A table of density and mean nearest-neighbour distance for elemental crystals

Here we have 9 elemental crystals. For each one the table gives the density and mean nearest-neighbour distance. These are calculated values, from PBE+D4 runs in CP2K 2026.2.

| crystal | structure | density (g/cm³) | mean nearest-neighbour distance (Å) |
|---|---|---|---|
| Te | P3_221 | 6.48 | 2.9351 |
| Sr | bcc | 2.61 | 4.1696 |
| S | P3_121 | 2.33 | 2.0875 |
| Na | hcp | 1.02 | 3.7443 |
| Zn | hcp | 7.42 | 2.6315 |
| Na | bcc | 1.02 | 3.6516 |
| S | P3_221 | 2.33 | 2.0876 |
| Ba | bcc | 3.63 | 4.3385 |
| P | Cmce | 2.91 | 2.2224 |

In this table, knowing the density of a crystal tells you little about its mean nearest-neighbour distance. The two are not clearly linked.